# Minimum direct gaps across crystals that contain oxygen

The table lists the minimum direct gaps of 8 crystals that contain oxygen, calculated with v2-sregTM in VASP 6.6.1. Before these calculations, the crystal structures had been relaxed with r2SCAN. Unlike the other columns, the mean atomic mass is taken from the formula.

```
crystal             minimum direct gap (eV)  mean atomic mass (u)
SrHfO3 (R-3)                           4.62                  62.8
BaCaHf2O6 (P4/mmm)                     3.89                  63.0
BaCaZr2O6 (P4/mmm)                     3.48                  45.6
Ba2TaBiO6 (R-3)                        2.66                  76.1
Hf2N2O (I4/mmm)                        2.42                  80.2
Ba2HfTiO6 (P4/mmm)                     2.15                  59.7
BaCaTi2O6 (P4/mmm)                     2.07                  36.9
Ba3NiO4 (I4/mmm)                       1.87                  66.8
```

The largest minimum direct gap belongs to SrHfO3 at 4.62 eV, the smallest minimum direct gap to Ba3NiO4 at 1.87 eV. No clear trend connects mean atomic mass with minimum direct gap in this table. With one element replaced by the next in its group, the minimum direct gap goes up each time: BaCaTi2O6 2.07 eV, BaCaZr2O6 3.48 eV, BaCaHf2O6 3.89 eV.